Each row of the table is one of 17 crystals that contain scandium, and the columns give the elastic constant C44, shear modulus and elastic constant C13. These numbers were not measured but calculated, with PBEsol in the unnamed plane-wave code.

```json
[
  {"crystal": "ScInTe2 (R-3m)", "C44 (GPa)": 35.7, "shear modulus (GPa)": 24.66, "C13 (GPa)": 25.9},
  {"crystal": "LaSc2S4Br (P4/mmm)", "C44 (GPa)": 6.7, "shear modulus (GPa)": 15.35, "C13 (GPa)": 36.5},
  {"crystal": "ScCuSe2 (I-42d)", "C44 (GPa)": 10.6, "shear modulus (GPa)": 8.65, "C13 (GPa)": 62.7},
  {"crystal": "KMgScN2 (P-4m2)", "C44 (GPa)": 4.0, "shear modulus (GPa)": 22.63, "C13 (GPa)": 9.8},
  {"crystal": "Sc2O3 (R-3c)", "C44 (GPa)": 88.3, "shear modulus (GPa)": 84.85, "C13 (GPa)": 118.7},
  {"crystal": "Sc4GaN5 (I4/m)", "C44 (GPa)": 161.2, "shear modulus (GPa)": 142.28, "C13 (GPa)": 121.5},
  {"crystal": "YScN2 (P4/mmm)", "C44 (GPa)": 141.6, "shear modulus (GPa)": 141.11, "C13 (GPa)": 91.5},
  {"crystal": "LaSc2N3 (P-3m1)", "C44 (GPa)": 115.6, "shear modulus (GPa)": 109.00, "C13 (GPa)": 99.4},
  {"crystal": "YSc3InN5 (R3m)", "C44 (GPa)": 114.0, "shear modulus (GPa)": 127.99, "C13 (GPa)": 98.5},
  {"crystal": "ScAl3O6 (R3)", "C44 (GPa)": 116.6, "shear modulus (GPa)": 119.70, "C13 (GPa)": 115.1},
  {"crystal": "Y2ScInN4 (R3m)", "C44 (GPa)": 95.4, "shear modulus (GPa)": 107.79, "C13 (GPa)": 95.2},
  {"crystal": "Y3ScAl4In4N12 (P3m1)", "C44 (GPa)": 94.8, "shear modulus (GPa)": 97.13, "C13 (GPa)": 98.7},
  {"crystal": "ScZrTaO6 (P4_2nm)", "C44 (GPa)": 93.1, "shear modulus (GPa)": 96.38, "C13 (GPa)": 144.1},
  {"crystal": "Sc3GaAs4 (P3m1)", "C44 (GPa)": 15.8, "shear modulus (GPa)": 8.47, "C13 (GPa)": 30.4},
  {"crystal": "ScTi2N (P6_3/mmc)", "C44 (GPa)": 47.1, "shear modulus (GPa)": 68.94, "C13 (GPa)": 55.5},
  {"crystal": "ScTi5 (P-62m)", "C44 (GPa)": 45.3, "shear modulus (GPa)": 48.65, "C13 (GPa)": 69.3},
  {"crystal": "Sc2PSe (R-3m)", "C44 (GPa)": 79.3, "shear modulus (GPa)": 63.73, "C13 (GPa)": 62.9}
]
```

As a rule, crystals with a higher elastic constant C44 also have a higher shear modulus, though the rule does not hold in every case. One exception is given by Sc3GaAs4 and KMgScN2, with values of elastic constant C44 of 15.8 GPa and 4.0 GPa and values of shear modulus of 8.47 GPa and 22.63 GPa. Here the crystal with the higher elastic constant C44, Sc3GaAs4, has the lower shear modulus. The crystal with the highest shear modulus is Sc4GaN5 (142.28 GPa), and the one with the lowest shear modulus is Sc3GaAs4 (8.47 GPa).